**Calculated minimum direct gap and effective hole mass for crystals of three elements**

Calculations with mTASK in VASP give the minimum direct gap and effective hole mass of the 8 crystals of three elements shown in the table. These calculations start from structures relaxed with r2SCAN. The mean atomic mass is not a result of the calculations. It follows directly from the chemical formula.

| crystal | structure | mean atomic mass (u) | minimum direct gap (eV) | hole mass (mₑ) |
|---|---|---|---|---|
| CdSnP2 | P-4m2 | 73.3 | 0.97 | 0.201 |
| Ca5SeS4 | C2/m | 40.8 | 4.48 | 0.647 |
| Ba5SeS4 | C2/m | 89.4 | 4.29 | 0.931 |
| Mg3Hg2Te5 | I-4m2 | 111.2 | 1.53 | 0.444 |
| HfRhP | half-Heusler | 104.1 | 1.80 | 0.264 |
| Mg3Hg2Se5 | I-4m2 | 86.9 | 1.65 | 0.585 |
| ZnMoN2 | P6_3/mmc | 47.3 | 1.94 | 0.757 |
| Al2TeC | I-42d | 48.4 | 1.61 | 0.442 |

The effective hole mass and the minimum direct gap tend to rise together: where the effective hole mass is larger, the minimum direct gap is usually larger too. Compare Mg3Hg2Te5 and HfRhP: the effective hole mass is 0.444 mₑ for Mg3Hg2Te5 and 0.264 mₑ for HfRhP, so Mg3Hg2Te5 has the larger effective hole mass. Its minimum direct gap, however, is smaller: 1.53 eV against 1.80 eV. The largest minimum direct gap in the table belongs to Ca5SeS4, with 4.48 eV. The smallest belongs to CdSnP2, with 0.97 eV. The mean minimum direct gap is 3.47 eV over the 3 crystals that contain selenium and 1.57 eV over the rest.